Crystals that contain oxygen compared by density and volume per atom

Using the unnamed code with PBE, we computed the density and volume per atom of 10 crystals that contain oxygen. The table summarizes the results. No calculation is needed for the mean atomic mass, which the formula fixes. Densities from PBE are usually slightly too low, since its volumes are slightly larger than measured.

| crystal | structure | density (g/cm³) | volume per atom (Å³) | mean atomic mass (u) |
|---|---|---|---|---|
| Rb4O | I4/mmm | 1.7 | 68.08 | 71.57 |
| Si4O | P4/m | 3.2 | 13.49 | 25.67 |
| Zn4SeO3 | P6_3mc | 5.5 | 14.60 | 48.56 |
| Zr2CrO3 | P6/mmm | 5.7 | 13.70 | 47.07 |
| CdSnO2 | P4mm | 5.7 | 19.05 | 65.78 |
| ZnIn2O6 | P-3m1 | 6.3 | 11.53 | 43.45 |
| In2Sb3O | P-4m2 | 6.4 | 26.32 | 101.82 |
| TeO | P4/nmm | 7.1 | 16.83 | 71.80 |
| HfO3 | P6_3/mmc | 10.1 | 9.32 | 56.62 |
| Hg2O | Pnnm | 11.9 | 19.34 | 139.06 |

The largest volume per atom in the table belongs to Rb4O (68.08 Å³), the smallest to HfO3 (9.32 Å³). As the mean atomic mass rises, the volume per atom mostly rises too, though not in every case.

Compare HfO3 and Si4O: HfO3 has the higher mean atomic mass, 56.62 u against 25.67 u, yet its volume per atom of 9.32 Å³ is smaller than the 13.49 Å³ found for Si4O. For Rb4O and TeO, the mean atomic mass barely differs (71.57 u, 71.80 u), while the volume per atom does (68.08 Å³, 16.83 Å³).